## Computed formation energy, density of states near the Fermi level, mean nearest-neighbour distance and band gap for a set of crystals that contain gallium

The table below gives the formation energy, density of states near the Fermi level, mean nearest-neighbour distance and band gap for 11 crystals that contain gallium. All values were obtained from PBEsol calculations carried out in Quantum ESPRESSO.

\begin{tabular}{lrrrrr}
\hline
crystal & structure & formation energy (eV/atom) & DOS within 0.2 eV of the Fermi level (states/eV per atom) & mean nearest-neighbour distance (Å) & band gap (eV) \\
\hline
ScGa3B3 & R3m & 0.2765 & 0.35 & 1.94 & 0.0 \\
GaAuO2 & R-3m & -1.2238 & 0.08 & 2.02 & 0.0 \\
GaInN2 & P-6m2 & -0.0143 & 0.02 & 2.06 & 0.0 \\
Al3GaAs2N2 & R3m & -0.4409 & 0.17 & 2.07 & 0.0 \\
GaInSb2N4 & P3m1 & 0.2805 & 0.24 & 2.07 & 0.0 \\
Ga3AsPN & P3m1 & -0.1785 & 0.09 & 2.18 & 0.0 \\
TiGaRu2 & P4/mmm & -0.6070 & 0.61 & 2.61 & 0.0 \\
ZrGa3Ir4 & Im-3m & -0.4958 & 0.61 & 2.67 & 0.0 \\
GaAg & R-3m & -0.0304 & 0.34 & 2.79 & 0.0 \\
LaGaIn & P-6m2 & -0.5874 & 0.55 & 2.87 & 0.0 \\
LaGaCd & P-6m2 & -0.4923 & 0.82 & 2.92 & 0.0 \\
\hline
\end{tabular}

The mean nearest-neighbour distance ranges from 1.94 Å for ScGa3B3 to 2.92 Å for LaGaCd. The density of states near the Fermi level and the mean nearest-neighbour distance are positively correlated: where the density of states near the Fermi level is higher, the mean nearest-neighbour distance is usually larger too. For ScGa3B3 and Ga3AsPN the trend is reversed: ScGa3B3 has the higher density of states near the Fermi level of the two (0.35 states/eV per atom against 0.09 states/eV per atom), while its mean nearest-neighbour distance is smaller (1.94 Å against 2.18 Å).